Computed Young's modulus and formation energy for crystals that contain silicon

The 6 crystals that contain silicon in the table below were treated with LDA in Quantum ESPRESSO, and their calculated Young's modulus and formation energy are listed. The mean atomic mass is not a calculated quantity but follows directly from the chemical formula.

```
crystal     structure  mean atomic mass (u)  Young's modulus (GPa)  formation energy (eV/atom)
RuSi        CsCl type                 64.58                 321.69                     -0.7002
PtIrSi   half-Heusler                138.46                 271.71                     -0.6956
RuWSi    half-Heusler                104.33                 235.18                     -0.1716
SiGe         wurtzite                 50.36                 143.42                      0.0254
Mg2Si    antifluorite                 25.56                 115.20                     -0.1714
SiSn             Pmma                 73.40                  88.29                      0.1449
```

The highest Young's modulus in the table is that of RuSi (321.69 GPa), and the lowest is that of SiSn (88.29 GPa). Broadly speaking, the Young's modulus and the formation energy move in opposite directions: where the former is higher, the latter is usually lower. The comparison of SiGe with Mg2Si runs counter to this trend. Although SiGe has the higher Young's modulus of the two (143.42 GPa against 115.20 GPa), its formation energy is higher (0.0254 eV/atom against -0.1714 eV/atom).